## Computed longitudinal speed of sound, maximum zone-centre phonon frequency without LO shift and Poisson's ratio for crystals of space group Cm

Below are SevenNet-0 values of longitudinal speed of sound, maximum zone-centre phonon frequency without LO shift and Poisson's ratio for 12 crystals of space group Cm, all calculated with SevenNet 0.13.0.

```
crystal,longitudinal speed of sound (km/s),"max. phonon at Γ, no LO shift (cm⁻¹)",Poisson's ratio
TaNb2Al7Cu2,5.7,372.6,0.3779
Ni7PtSiGe7,4.5,312.2,0.4019
FeNi3B4,7.0,627.3,0.3844
CaMg2CdO4,5.7,509.4,0.3611
TaNb2Al7Co2,5.8,372.9,0.3974
ZnCd4HgS6,3.9,283.4,0.3673
HfTiNb2Si8,6.0,373.1,0.3587
In2Cd3GeO8,4.8,685.2,0.3856
YSc2InO6,5.9,645.1,0.3896
NbSi7C8,9.5,833.3,0.2822
Hg5Se2S3,2.9,256.5,0.3866
La2LuY3O9,5.4,571.8,0.3332
```

Hg5Se2S3 sits at the bottom of the maximum zone-centre phonon frequency without LO shift range with 256.5 cm⁻¹, and NbSi7C8 at the top with 833.3 cm⁻¹. Crystals with a higher maximum zone-centre phonon frequency without LO shift tend to have a higher longitudinal speed of sound as well. The trend does not hold for In2Cd3GeO8 and HfTiNb2Si8, among others: In2Cd3GeO8 has the higher maximum zone-centre phonon frequency without LO shift of the two (685.2 cm⁻¹ against 373.1 cm⁻¹) but a lower longitudinal speed of sound (4.8 km/s against 6.0 km/s). The same kind of exception is seen for La2LuY3O9 relative to TaNb2Al7Co2. The maximum zone-centre phonon frequency without LO shift of La2LuY3O9 is higher at 571.8 cm⁻¹ versus 372.9 cm⁻¹, yet its longitudinal speed of sound of 5.4 km/s is lower than the 5.8 km/s found for TaNb2Al7Co2.